Mean nearest-neighbour distance, band gap, refractive index and effective electron mass computed for a set of crystals of space group P-3m1 that contain oxygen

Calculations with r2SCAN in the unnamed code gave the mean nearest-neighbour distance, band gap, refractive index and effective electron mass of the 11 crystals of space group P-3m1 that contain oxygen listed here.

```
crystal       mean nearest-neighbour distance (Å)  band gap (eV)  long-wavelength refractive index  electron mass (mₑ)
Ca2ZnO3                                     2.284           3.76                              1.98                 0.4
Ba2SrCaNb2O9                                2.154           3.44                              2.04                 0.9
Ba3SrNb2O9                                  2.173           3.46                              2.06                 0.9
SrCa3Nb2O9                                  2.083           3.49                              1.92                 0.7
K3NaSe2O8                                   1.914           4.70                              1.56                 0.6
Ba3Nb2ZnO9                                  2.165           3.36                              2.17                 0.9
Ca2MgO3                                     2.284           4.60                              1.86                 0.7
BaSrCa2Nb2O9                                2.101           3.61                              1.92                 0.8
ScInW2O8                                    1.893           3.57                              1.85                 1.2
MgHfIn2O6                                   2.089           1.94                              2.09                 0.3
Lu2O3                                       2.218           4.52                              2.06                 0.4
```

As a tendency, the band gap was smaller for crystals with a higher refractive index. Against this tendency, the band gap of Lu2O3 (4.52 eV) was larger than that of SrCa3Nb2O9 (3.49 eV), even though its refractive index was higher (2.06 against 1.92).